## Data on in-plane Young's modulus, band gap and mean nearest-neighbour distance for sheets that contain tin

Using the unnamed code at the PBEsol level, we calculated the in-plane Young's modulus, band gap and mean nearest-neighbour distance of 15 sheets that contain tin. The table summarizes the results.

| crystal | in-plane Young's modulus (N/m) | band gap (eV) | mean nearest-neighbour distance (Å) |
|---|---|---|---|
| NbSnS4 | 65.54 | 0.000 | 2.486 |
| Nb3SnS8 | 68.23 | 0.000 | 2.474 |
| ZrNbSnSe6 | 49.31 | 0.000 | 2.620 |
| NbSn3S8 | 60.24 | 0.000 | 2.515 |
| ZrSnTeSe2S | 44.71 | 0.000 | 2.648 |
| Sn2BrN | 56.18 | 0.442 | 2.367 |
| PtSnTeSe2S | 63.40 | 0.918 | 2.510 |
| Sn2SeS | 36.99 | 0.985 | 2.625 |
| Sn2Pb2Se3S | 52.31 | 1.026 | 2.690 |
| SnPbSeS | 52.02 | 1.071 | 2.657 |
| Sn3SeS5 | 68.28 | 1.108 | 2.582 |
| Sn2Pb2SeS3 | 51.45 | 1.276 | 2.627 |
| SrSnO2 | 33.36 | 1.298 | 2.193 |
| PbSnS2 | 52.56 | 1.321 | 2.596 |
| Sn4BrN4Cl3 | 122.60 | 1.596 | 2.291 |

Although ZrSnTeSe2S and SnPbSeS share almost the same mean nearest-neighbour distance (2.648 Å, 2.657 Å), their band gaps differ clearly, at 0.000 eV and 1.071 eV. The mean nearest-neighbour distance and the band gap show no clear relation in this table. A mean band gap of 0.000 eV is found for the 4 crystals that contain niobium, against 1.004 eV for all others.